The table below covers 10 crystals of two elements. The volume per atom and density in it were calculated with SOGGA, using GPAW 26.7.0. The mean atomic mass isn't something we calculated. It follows directly from the formula.

| crystal | structure | volume per atom (Å³) | density (g/cm³) | mean atomic mass (u) |
|---|---|---|---|---|
| MgB2 | P6/mmm | 9.4 | 2.69 | 15.31 |
| GaN | P6_3mc | 11.1 | 6.26 | 41.87 |
| MoP | WC type | 14.1 | 7.45 | 63.46 |
| SiO2 | I-42d | 15.2 | 2.19 | 20.03 |
| TaS2 | CdI2 type | 18.5 | 7.32 | 81.69 |
| MoSe2 | P6_3/mmc | 20.0 | 7.02 | 84.63 |
| MoTe2 | P6_3/mmc | 24.4 | 7.95 | 117.05 |
| CdS | wurtzite | 24.6 | 4.88 | 72.23 |
| SnSe2 | CdI2 type | 26.1 | 5.87 | 92.22 |
| HfTe2 | CdI2 type | 28.9 | 8.31 | 144.56 |

- A crystal with a higher density here usually also has a higher mean atomic mass, though it isn't a strict rule.
- If you compare MoP with SnSe2, it goes against the trend. MoP has the higher density (7.45 g/cm³ against 5.87 g/cm³), and still its mean atomic mass (63.46 u) is lower than that of SnSe2 (92.22 u).
- Although the atoms of SnSe2 are heavier, it is the less dense of the two. The reason is that they take up more room: 26.1 Å³ per atom against 14.1 Å³ for MoP, and density is mean atomic mass divided by volume per atom.
- Likewise for GaN and CdS: GaN comes with the higher density (6.26 g/cm³ versus 4.88 g/cm³), and still the mean atomic mass of GaN is lower than that of CdS, 41.87 u as opposed to 72.23 u.
- Here the extra room wins. CdS has a volume per atom of 24.6 Å³ against 11.1 Å³ for GaN, and that is why it ends up less dense despite its heavier atoms.
- The 3 crystals that contain molybdenum have a mean density of 7.47 g/cm³, and the rest have one of 5.36 g/cm³.
- For density, the two ends are HfTe2 at 8.31 g/cm³ and SiO2 at 2.19 g/cm³.